# Density and lattice parameter a of crystals of space group Pmmm that contain tellurium

The table lists the density and lattice parameter a of 12 crystals of space group Pmmm that contain tellurium, calculated with r2SCAN in VASP. Mean atomic masses are given for reference and follow from the formulae.

```
crystal     density (g/cm³)  mean atomic mass (u)  a (Å)
Pb4TeSeS2              7.72                137.44  4.367
CdHg2SnTe4             8.15                142.84  4.364
GaIn3Te4               6.58                115.57  4.363
Ge3SnTe4               6.27                105.88  4.287
Sn4TeSeS2              5.67                 93.19  4.253
Hf2SiGeTe8             6.55                123.21  4.144
Zr2SiGeTe8             5.70                108.66  4.127
Hg4TeSeS2              9.39                134.13  4.035
Ge4TeSeS2              5.26                 70.15  3.968
Zn2Cd2TeS3             5.84                 72.42  3.863
W2MoTeO12              6.00                 48.95  3.786
MoTe3O12               5.23                 41.92  3.762
```

Of all the entries, Pb4TeSeS2 has the largest lattice parameter a, at 4.367 Å. The smallest lattice parameter a, 3.762 Å, is found for MoTe3O12. As a tendency, a higher mean atomic mass goes with a larger lattice parameter a. Hg4TeSeS2 and Ge3SnTe4 run against this: Hg4TeSeS2 has the higher mean atomic mass (134.13 u against 105.88 u), yet its lattice parameter a is smaller, 4.035 Å against 4.287 Å. Moving one element down its group gives Ge4TeSeS2 3.968 Å, Sn4TeSeS2 4.253 Å, Pb4TeSeS2 4.367 Å, and the lattice parameter a increases at each step. Of the entries, 3 contain tin. Their mean lattice parameter a is 4.301 Å, compared with 4.046 Å for the others.